**Data on density and volume per atom for crystals that contain titanium**

For 10 crystals that contain titanium, the density and volume per atom were calculated with PBEsol using GPAW 26.7.0 and are given below.

| crystal | structure | density (g/cm³) | volume per atom (Å³) |
|---|---|---|---|
| Ti2FeRu | P4/mmm | 7.858 | 13.35 |
| BaTi2PbO6 | P4/mmm | 7.208 | 12.35 |
| TiSiGe | C2/m | 5.542 | 14.84 |
| Sr2TiBiO6 | P4/mmm | 6.274 | 13.98 |
| Lu3TiH8 | Pm-3m | 8.681 | 9.26 |
| Ti3Al | I4/mmm | 4.379 | 16.17 |
| TiCo8W3 | P-4m2 | 12.643 | 11.72 |
| La3TiAl2O9 | P4/mmm | 6.527 | 11.24 |
| Ti2NiIrSi2 | Pmn2_1 | 8.180 | 13.63 |
| Ti4Ta2WMoSi8 | Amm2 | 7.444 | 14.75 |

The density spans from 4.379 g/cm³ for Ti3Al to 12.643 g/cm³ for TiCo8W3. In most cases, the volume per atom is smaller where the density is higher. The trend does not hold for Ti2NiIrSi2 and La3TiAl2O9. Although the density of Ti2NiIrSi2 is higher (8.180 g/cm³ versus 6.527 g/cm³), its volume per atom, 13.63 Å³, is larger than that of La3TiAl2O9, 11.24 Å³. Ti2NiIrSi2 is the denser of the two despite its larger volume per atom, because its mean atomic mass is higher: 67 u against 44 u for La3TiAl2O9.